Calculated mean nearest-neighbour distance, layer spacing and energy above the bulk, sheets that contain indium

Calculated values of mean nearest-neighbour distance, layer spacing and energy above the bulk for 8 sheets that contain indium are given below. All runs used PET-MAD-S 1.6+D3(BJ) in UPET.

| crystal | form | mean nearest-neighbour distance (Å) | layer spacing (Å) | energy above the bulk (J/m²) |
|---|---|---|---|---|
| GaInS2 | 2 layers | 2.4330 | 7.8497 | 0.313 |
| In2Te5 | 2 layers | 2.8139 | 6.8559 | 0.318 |
| In4Se3S | 2 layers | 2.5999 | 8.4014 | 0.309 |
| InSe | 4 layers | 2.6664 | 4.7043 | 0.446 |
| InBiSe3 | 3 layers | 2.7863 | 9.4529 | 0.397 |
| In4Te2SeS | 2 layers | 2.7002 | 8.5067 | 0.294 |
| AlGa2InS6 | 2 layers | 2.2965 | 8.2715 | 0.483 |
| InBr3 | 2 layers | 2.6886 | 6.3187 | 0.219 |

Comparing the mean nearest-neighbour distance with the energy above the bulk gave no clear pattern for this set. The highest energy above the bulk in the table was found for AlGa2InS6, at 0.483 J/m². The lowest energy above the bulk was that of InBr3, at 0.219 J/m².